# Exercise: formation energy and band gap for crystals that contain gallium

The table lists the formation energy and band gap of 10 crystals that contain gallium. All values were calculated with PBE+D3(BJ) in GPAW.

| crystal | formation energy (eV/atom) | band gap (eV) |
|---|---|---|
| GaAgSb2Se5 (P3m1) | -0.28 | 0.00 |
| Zn2Ga2S5 (P-3m1) | -0.66 | 0.00 |
| AlGaIn2O6 (R3) | -1.99 | 2.00 |
| GaIn5Se5S (P3m1) | -0.51 | 0.32 |
| K2Ga2SeS3 (P3m1) | -0.77 | 0.00 |
| GaIn2As2N (P3m1) | 0.16 | 0.00 |
| GaAgTeSe (P3m1) | 0.00 | 0.00 |
| La3ScGa2Te9 (P31m) | -0.90 | 0.70 |
| GaIn2As3 (I-4m2) | -0.21 | 0.00 |
| AlGaCu2S4 (I-4) | -0.76 | 1.23 |

Of all the crystals, GaIn2As2N has the highest formation energy. It is 0.16 eV/atom. At the other end stands AlGaIn2O6, with -1.99 eV/atom. The band gap and the formation energy mostly move in opposite ways. A crystal with a larger band gap usually has a lower formation energy. GaIn5Se5S has a larger band gap than K2Ga2SeS3 (0.32 eV against 0.00 eV). Yet its formation energy is higher: -0.51 eV/atom against -0.77 eV/atom.